The table lists density of states near the Fermi level and work function for 12 films with (100) faces that contain silicon. I calculated all values with WC in SIESTA. Before computing the values, I relaxed the structures with PBE.

| crystal | crystal structure | film | DOS within 0.2 eV of the Fermi level (states/eV per atom) | work function (eV) |
|---|---|---|---|---|
| HfCo2Si2(100) | I4/mmm | 5.6 Å | 1.080 | 4.39 |
| Si2Ge2SnC(100) | Imm2 | 5.8 Å | 0.305 | 4.74 |
| TaReSi4(100) | C2/m | 7.9 Å | 0.572 | 4.86 |
| NiPtSiGe(100) | Pmn2_1 | 3.6 Å | 0.636 | 4.81 |
| LaScSi(100) | I4/mmm | 4.3 Å | 1.219 | 1.80 |
| CoNiSiGe(100) | P2_1 | 13.7 Å | 0.550 | 4.52 |
| TiSi(100) | – | 10 Å, Si at the surface | 0.567 | 2.71 |
| Pt2SiGe(100) | Pmma | 7.5 Å | 0.284 | 5.01 |
| Ti3CuSi2(100) | – | 10 Å, Cu at the surface | 0.787 | 2.50 |
| Ti3AlSi2(100) | – | 10 Å, Al at the surface | 0.690 | 3.01 |
| Pt2Si(100) | I4/mmm | 4.0 Å | 0.483 | 5.39 |
| ZrTiSi2(100) | Pmn2_1 | 5.6 Å | 0.543 | 3.69 |

The density of states near the Fermi level and the work function tend to move in opposite directions here. One exception: NiPtSiGe(100) has a higher density of states near the Fermi level than ZrTiSi2(100), 0.636 states/eV per atom against 0.543 states/eV per atom, but its work function is larger, 4.81 eV against 3.69 eV. 3 crystals contain platinum. Their work function averages 5.07 eV, against 3.58 eV for the remaining ones. The work function ranges from 1.80 eV for LaScSi(100) to 5.39 eV for Pt2Si(100).